## Densities of states near the Fermi level for a set of crystals of space group I4/mmm

For 18 crystals of space group I4/mmm, the densities of states near the Fermi level given here were calculated with PBE, using FLEUR MaX-R8.1. The crystal structures had been relaxed with PBEsol before these calculations. The column for mean atomic mass needs no calculation, since it follows from the chemical formula.

| crystal | DOS within 0.2 eV of the Fermi level (states/eV per atom) | mean atomic mass (u) |
|---|---|---|
| SrPd2Ge2 | 0.549 | 89.1 |
| Sr2MoO4 | 0.349 | 47.9 |
| Mg2InPO2 | 0.118 | 37.7 |
| LaIr2Si2 | 0.383 | 115.9 |
| ZrHf2Ti2N5 | 0.395 | 61.4 |
| TaNb2P3 | 0.768 | 76.6 |
| ScCu2PS2 | 0.740 | 44.5 |
| WSi2 | 0.083 | 80.0 |
| BaRu2As2 | 0.341 | 97.9 |
| Ce2BiO2 | 1.901 | 104.2 |
| Al3Sn | 0.422 | 49.9 |
| BaHg2As2 | 0.366 | 137.7 |
| ZrZn3 | 0.361 | 71.8 |
| Li3Ag | 0.363 | 32.2 |
| RuSi2 | 0.609 | 52.4 |
| CaAl2 | 0.456 | 31.3 |
| Fe2PdPt | 0.621 | 103.3 |
| CaNi2Ge2 | 0.614 | 60.5 |

For the crystals listed, the density of states near the Fermi level and the mean atomic mass appear to be unrelated in any clear way. BaHg2As2 and ZrZn3 differ little in density of states near the Fermi level (0.366 states/eV per atom and 0.361 states/eV per atom) but clearly in mean atomic mass (137.7 u and 71.8 u).